# Table of substitution energy and gap between filled and empty levels for point defects in crystals that contain fluorine

Using VASP, the substitution energy and gap between filled and empty levels of the 17 point defects in crystals that contain fluorine collected in this table were computed with r2SCAN.

| crystal | crystal structure | defect | substitution energy (eV) | gap between filled and empty levels (eV) |
|---|---|---|---|---|
| Rb2NaYF6 | Fm-3m | Sc-doped, cell of 40 atoms | 0.11 | 7.707 |
| AlF3 | R-3c | Cl-doped, cell of 32 atoms | 4.11 | 7.110 |
| BaF2 | fluorite | Pb-doped, cell of 24 atoms | 4.95 | 6.376 |
| PbF2 | fluorite | Ba-doped, cell of 24 atoms | -4.81 | 5.125 |
| Sr3AlO4F | I4/mcm | Ca-doped, cell of 36 atoms | 0.49 | 4.962 |
| K2NaAlF6 | Fm-3m | Ag-doped, cell of 40 atoms | 4.49 | 4.494 |
| Al2GaF9 | Cmmm | O-doped, cell of 24 atoms | 3.71 | 2.088 |
| CaCrF4 | I4/mcm | Cl-doped, cell of 24 atoms | 2.92 | 1.833 |
| Cs2IF | P4/mbm | S-doped, cell of 32 atoms | 2.46 | 1.367 |
| LaLuF6 | P2/m | Hf-doped, cell of 32 atoms | 3.59 | 0.485 |
| Li4Co3OF8 | Cm | Mn-doped, cell of 48 atoms | -1.11 | 0.049 |
| SrF2 | fluorite | Y-doped, cell of 24 atoms | 2.07 | 0.000 |
| CaMgF4 | P4/mmm | Na-doped, cell of 24 atoms | 7.14 | 0.000 |
| CsF | rock salt | Ba-doped, cell of 32 atoms | 0.35 | 0.000 |
| InF3 | R-3c | Zn-doped, cell of 32 atoms | 4.23 | 0.000 |
| CaF2 | fluorite | Bi-doped, cell of 24 atoms | 8.60 | 0.000 |
| Cd2HgF6 | P-3m1 | In-doped, cell of 36 atoms | -0.85 | 0.000 |

A mean gap between filled and empty levels of 4.663 eV is found for the 4 entries that contain aluminium, while the remaining entries give 1.765 eV. For these entries, knowing the substitution energy does not allow the gap between filled and empty levels to be judged in any clear way.